Using VASP with r2SCAN-L, we computed the maximum atomic spin moment, density of states near the Fermi level and degree of spin polarisation near the Fermi level of 10 crystals that contain nickel. The table gives the values. All calculations started from structures that had been relaxed with PBEsol. The mean atomic mass needed no calculation beyond the formula.

| crystal | structure | max. spin moment of an atom (μB) | DOS within 0.2 eV of the Fermi level (states/eV per atom) | mean atomic mass (u) | degree of spin polarisation (%) |
|---|---|---|---|---|---|
| CoNi4 | C2/m | 1.7 | 1.20 | 59 | 75.26 |
| CoNi5 | C2/m | 1.8 | 1.14 | 59 | 73.68 |
| CoNi2 | P-3m1 | 1.7 | 1.11 | 59 | 73.73 |
| Co3Ni2 | P-3m1 | 1.7 | 1.04 | 59 | 72.48 |
| FeCo2Ni | P4/mmm | 2.7 | 0.81 | 58 | 63.02 |
| MnNiGe | P6_3/mmc | 2.9 | 0.65 | 62 | 18.56 |
| MnNiSn | P6_3/mmc | 3.4 | 0.60 | 77 | 38.42 |
| MnGaNi | P6_3/mmc | 3.2 | 0.57 | 61 | 34.94 |
| MnNiSi | P6_3/mmc | 2.6 | 0.50 | 47 | 5.10 |
| MnGaNi2 | I4/mmm | 3.4 | 0.39 | 61 | 10.62 |

CoNi4 came out with the highest degree of spin polarisation near the Fermi level, 75.26 %, while MnNiSi had the lowest degree of spin polarisation near the Fermi level, 5.10 %. In most cases, the crystals with the higher degree of spin polarisation near the Fermi level also showed the higher density of states near the Fermi level. An exception to this was found in CoNi2 compared with CoNi5: 73.73 % against 73.68 % for the degree of spin polarisation near the Fermi level, which is higher for CoNi2, but 1.11 states/eV per atom against 1.14 states/eV per atom for the density of states near the Fermi level, which is lower for CoNi2. The mean degree of spin polarisation near the Fermi level was 21.53 % among the 5 crystals that contain manganese and 71.63 % among the rest. Along MnNiSi 5.10 %, MnNiGe 18.56 %, MnNiSn 38.42 %, with one element stepping down its group, each step raised the degree of spin polarisation near the Fermi level.